This table contains calculated values of work function, density of states near the Fermi level and mean nearest-neighbour distance for 9 films with (100) faces that contain antimony. The calculations used PBE and were carried out in CP2K 2026.2.

```
crystal          crystal structure                     film  work function (eV)  DOS within 0.2 eV of the Fermi level (states/eV per atom)  mean nearest-neighbour distance (Å)
Ni2Sb3P(100)                     –   10 Å, P at the surface               4.875                                                      0.374                                2.403
CoSbS(100)                  Pmn2_1                    5.5 Å               4.698                                                      0.964                                2.239
Ni2Sb3As(100)                    –  10 Å, As at the surface               4.546                                                      0.347                                2.447
NiSb2(100)                       –  10 Å, Sb at the surface               4.381                                                      0.379                                2.521
In5Bi3Sb2(100)                   –  12 Å, Sb at the surface               4.157                                                      0.502                                3.064
TiGeSb(100)                      –   7 Å, Sb at the surface               4.068                                                      0.769                                2.704
Ti2Ge2BiSb(100)                  –   7 Å, Bi at the surface               4.002                                                      0.819                                2.720
Ni2PbSb3(100)                    –  10 Å, Pb at the surface               3.942                                                      0.633                                2.532
LuTi2Ge2Sb(100)                  –   7 Å, Lu at the surface               3.289                                                      0.796                                2.683
```

Mean nearest-neighbour distance and work function tend to move in opposite directions in this table. Compare In5Bi3Sb2(100) (mean nearest-neighbour distance 3.064 Å, work function 4.157 eV) with Ni2PbSb3(100) (mean nearest-neighbour distance 2.532 Å, work function 3.942 eV). Here the crystal with the larger mean nearest-neighbour distance has the larger work function.